Calculated outward shift of the neighbours and maximum shift of a host atom of oxygen vacancies

For each of 6 oxygen vacancies, outward shift of the neighbours and maximum shift of a host atom are given. These were obtained with PET-OMat-S+D3(BJ), run in UPET.

```
crystal  crystal structure                                               defect  mean outward shift of neighbours (Å)  max. shift of a host atom (Å)
SiO2                C222_1            O vacancy (site 1 of 3), cell of 35 atoms                                 −0.30                          0.833
MgZnO2                P3m1  O vacancy (next to 3 Mg and 1 Zn), cell of 31 atoms                                 −0.09                          0.325
NbAlO4                C2/m            O vacancy (site 1 of 4), cell of 35 atoms                                 −0.02                          0.182
NiO2                 P-3m1                          O vacancy, cell of 26 atoms                                  0.04                          0.105
Ba3SrO4              Pm-3m           O vacancy (next to 6 Ba), cell of 31 atoms                                  0.08                          0.079
MgO              rock salt                          O vacancy, cell of 31 atoms                                  0.00                          0.008
```

A larger outward shift of the neighbours mostly goes with a smaller maximum shift of a host atom here. The trend is not followed by the O vacancy in NiO2 and the O vacancy in MgO. The outward shift of the neighbours of the O vacancy in NiO2 is larger (0.04 Å, against 0.00 Å for the O vacancy in MgO), while the maximum shift of a host atom of the O vacancy in NiO2, at 0.105 Å, is larger than the 0.008 Å of the O vacancy in MgO. At 0.833 Å, the maximum shift of a host atom of the O vacancy in SiO2 is the largest in the table. The smallest is that of the O vacancy in MgO, at 0.008 Å.